**Effective hole mass and minimum direct gap of crystals of space group C2/m**

Here we look at 13 crystals of space group C2/m. Their effective hole mass and minimum direct gap were calculated with PBE in CP2K and are given in the table. We took the crystal structures as relaxed beforehand with PBEsol. The mean atomic mass simply follows from each formula and does not come from the calculations.

| crystal | hole mass (mₑ) | mean atomic mass (u) | minimum direct gap (eV) |
|---|---|---|---|
| Ru3OsAs8 | 0.31 | 91 | 0.7 |
| NaLiY2Se4 | 0.51 | 65 | 1.9 |
| GaBiO3 | 1.90 | 65 | 2.0 |
| Ca3Nb4Pb3S16 | 1.13 | 63 | 1.6 |
| HfSn3O8 | 1.65 | 55 | 2.0 |
| Sc2GaBiN4 | 0.50 | 53 | 1.8 |
| HfGeO4 | 2.34 | 53 | 3.8 |
| SiSn3O8 | 1.64 | 43 | 1.2 |
| YGaO3 | 2.49 | 41 | 3.0 |
| Nb2O5 | 1.95 | 38 | 2.9 |
| Sc4GaN5 | 0.44 | 32 | 1.3 |
| Sc2AlN3 | 0.40 | 26 | 0.9 |
| Ti3SiO8 | 2.19 | 25 | 1.5 |

On the whole, the minimum direct gap goes up with the effective hole mass: where the effective hole mass is larger, the minimum direct gap tends to be larger too. SiSn3O8 and Sc2GaBiN4 go against this. Although SiSn3O8 has the larger effective hole mass of the two, 1.64 mₑ against 0.50 mₑ, its minimum direct gap is smaller, 1.2 eV against 1.8 eV. Averaged over the 7 crystals that contain oxygen, the minimum direct gap is 2.3 eV. For the rest it is 1.4 eV. A calculation of this type does not establish that a crystal can be made, and some of the crystals considered here exist only on paper.